What follows is a table of 16 crystals that contain cadmium, each given with its density, maximum zone-centre phonon frequency without LO shift and minimum optical phonon frequency. None of these figures was measured: they come from calculations with PET-MAD-S 1.6, carried out in UPET 0.3.1.

```
crystal      structure  density (g/cm³)  max. phonon at Γ, no LO shift (cm⁻¹)  min. optical phonon at Γ (cm⁻¹)
MgCdH3F           Amm2             3.82                               1439.68                               93
CdCuGe            Ima2             8.19                                217.86                               70
Mg5Cd3S8          Cmm2             3.14                                385.52                               54
Cd2Au           I4/mcm            11.28                                193.79                               49
Zn2Cd2TeSe3       Pmm2             5.52                                206.49                               42
Cd2SeS          Pmn2_1             5.16                                273.83                               39
ZnCd3Se4            Cm             5.48                                208.53                               34
SrCd4Ir           Pmma             8.50                                196.62                               31
Cd4TeSe2S           Cm             5.42                                258.29                               30
Cd6Te3SeS2          Cm             5.43                                263.51                               27
Mg3CdHgSe5        Imm2             4.72                                318.87                               27
Mg5Cd3S8          P3m1             3.13                                403.96                               25
Mg2Cd2HgS5         R3m             4.31                                377.66                               24
YCdSn2            Amm2             6.81                                183.15                              -25
CdHg3Te2S2      P4/mmm             8.59                                183.13                              -34
CaCd2S3           Cmmm             4.12                                320.75                             -114
```

The spread in density is bounded by Mg5Cd3S8 (P3m1), at 3.13 g/cm³, and Cd2Au, at 11.28 g/cm³. A higher maximum zone-centre phonon frequency without LO shift usually goes along with a lower density, although the pattern is not strict.

The tendency does not hold everywhere. For CdCuGe, the maximum zone-centre phonon frequency without LO shift is 217.86 cm⁻¹, above the 206.49 cm⁻¹ of Zn2Cd2TeSe3, but the density of CdCuGe, 8.19 g/cm³, is higher than that of Zn2Cd2TeSe3, 5.52 g/cm³. The 5 crystals that contain magnesium have a mean density of 3.82 g/cm³, the others one of 6.77 g/cm³. A negative entry among the phonon frequencies above should be read as an imaginary frequency. Such a frequency shows that the crystal is not stable in the arrangement considered here.